The lattice parameter b and mean nearest-neighbour distance below were calculated for 7 crystals of space group Pmmn that contain sulfur with PET-MAD-S 1.6, using UPET.

```
crystal,b (Å),mean nearest-neighbour distance (Å)
MgPbS2,5.748,2.675
CdPbS2,5.833,2.750
Pb2TeS,6.321,3.034
ZnPbS2,5.793,2.576
HgTe4S,8.421,2.778
Hg2TeS,6.037,2.782
CdZnS2,5.304,2.548
```

The lattice parameter b is mostly larger where the mean nearest-neighbour distance is larger. MgPbS2 and ZnPbS2 break the pattern. The mean nearest-neighbour distance of MgPbS2 is larger (2.675 Å against 2.576 Å), but its lattice parameter b is smaller (5.748 Å against 5.793 Å). For the 3 crystals that contain tellurium, the mean lattice parameter b comes to 6.926 Å. The remaining crystals give 5.670 Å. The largest lattice parameter b belongs to HgTe4S (8.421 Å), the smallest to CdZnS2 (5.304 Å).